## Lattice parameter a and density for crystals with the bcc structure

For 13 crystals with the bcc structure, the table lists lattice parameter a and density as calculated at the RPBE+D4 level in VASP.

```
crystal,a (Å),density (g/cm³)
Sn,3.73,7.57
Hf,3.55,13.26
Pb,3.93,11.36
Li,3.44,0.57
Ti,3.25,4.62
Mo,3.13,10.37
Au,3.26,18.94
Pd,3.11,11.77
Fe,2.81,8.36
Zn,3.08,7.41
Pt,3.12,21.28
V,2.98,6.37
Ag,3.24,10.50
```

In this set, knowing the density of a crystal tells little about its lattice parameter a. Pb has the largest lattice parameter a in the table, at 3.93 Å, and Fe the smallest, at 2.81 Å.